## Table of volume per atom and minimum direct gap for crystals of two elements

Using Quantum ESPRESSO at the WC level, the volume per atom and minimum direct gap were obtained for 14 crystals of two elements. They are listed below. The mean atomic mass is fixed by the formula and is not an output of the calculations.

| crystal | volume per atom (Å³) | mean atomic mass (u) | minimum direct gap (eV) |
|---|---|---|---|
| CdTe (zinc blende) | 34.4 | 120 | 0.61 |
| Rb2Te (antifluorite) | 50.2 | 100 | 2.22 |
| Ag2Se (Pn-3m) | 29.2 | 98 | 1.39 |
| Hf3N4 (Fd-3m) | 13.1 | 84 | 0.99 |
| Rb2Se (antifluorite) | 41.9 | 83 | 2.27 |
| MgTe (rock salt) | 25.9 | 76 | 2.26 |
| MgTe (zinc blende) | 33.5 | 76 | 2.34 |
| RuSi (zinc blende) | 18.3 | 65 | 0.46 |
| ZnS (zinc blende) | 19.3 | 49 | 2.02 |
| KCl (rock salt) | 30.8 | 37 | 5.15 |
| KF (rock salt) | 18.8 | 29 | 6.25 |
| SiC (zinc blende) | 10.4 | 20 | 4.46 |
| Si3N4 (I-43d) | 9.7 | 20 | 4.11 |
| CO2 (Fd-3m) | 10.5 | 15 | 4.03 |

The volume per atom ranges from 9.7 Å³ for Si3N4 to 50.2 Å³ for Rb2Te. On the whole, the volume per atom is larger where the mean atomic mass is higher. Hf3N4 and KCl go against this: Hf3N4 has the higher mean atomic mass (84 u against 37 u), yet its volume per atom is smaller (13.1 Å³ against 30.8 Å³). Crystals that contain tellurium (4 of them) have an average volume per atom of 36.0 Å³, and the others one of 20.2 Å³. Hf3N4 and Rb2Se have nearly the same mean atomic mass (84 u and 83 u) but clearly different volumes per atom (13.1 Å³ and 41.9 Å³).